Selenium-doped crystals: change in volume per atom, maximum atomic spin moment, gap between filled and empty levels and distance to the site's neighbours

Below are change in volume per atom, maximum atomic spin moment, gap between filled and empty levels and distance to the site's neighbours of 7 selenium-doped crystals. All values were calculated with r2SCAN in the unnamed code.

<table>
<tr><th>crystal</th><th>crystal structure</th><th>defect</th><th>change in volume (%)</th><th>max. spin moment of an atom (μB)</th><th>gap between filled and empty levels (eV)</th><th>mean distance to neighbours (Å)</th></tr>
<tr><td>Mg2PN3</td><td>Cmc2_1</td><td>Se-doped, cell of 36 atoms</td><td>6.97</td><td>0.1</td><td>0.62</td><td>2.23</td></tr>
<tr><td>Al4C3</td><td>R-3m</td><td>Se-doped, cell of 49 atoms</td><td>1.75</td><td>0.1</td><td>0.19</td><td>1.79</td></tr>
<tr><td>Zn2PN3</td><td>Cmc2_1</td><td>Se-doped, cell of 36 atoms</td><td>4.75</td><td>0.1</td><td>0.50</td><td>2.32</td></tr>
<tr><td>Mg2AsN3</td><td>Cmc2_1</td><td>Se-doped, cell of 48 atoms</td><td>4.00</td><td>0.3</td><td>0.74</td><td>2.36</td></tr>
<tr><td>GaN</td><td>wurtzite</td><td>Se-doped, cell of 36 atoms</td><td>2.20</td><td>0.4</td><td>0.66</td><td>2.20</td></tr>
<tr><td>CuBC4N4</td><td>P-43m</td><td>Se-doped, cell of 40 atoms</td><td>3.88</td><td>0.4</td><td>0.00</td><td>1.68</td></tr>
<tr><td>MgO</td><td>rock salt</td><td>Se-doped, cell of 54 atoms</td><td>2.74</td><td>0.7</td><td>1.33</td><td>2.29</td></tr>
</table>

The gap between filled and empty levels is largest for Se-doped MgO, at 1.33 eV, and smallest for Se-doped CuBC4N4, at 0.00 eV. A larger distance to the site's neighbours is mostly found in crystals whose gap between filled and empty levels is larger. The trend fails for Se-doped GaN against Se-doped Zn2PN3. Gap between filled and empty levels: 0.66 eV and 0.50 eV. Distance to the site's neighbours: 2.20 Å and 2.32 Å. So Se-doped GaN has the larger gap between filled and empty levels, yet its distance to the site's neighbours is smaller. Averaged over the 3 crystals that contain magnesium, the gap between filled and empty levels is 0.90 eV. The remaining crystals average 0.34 eV.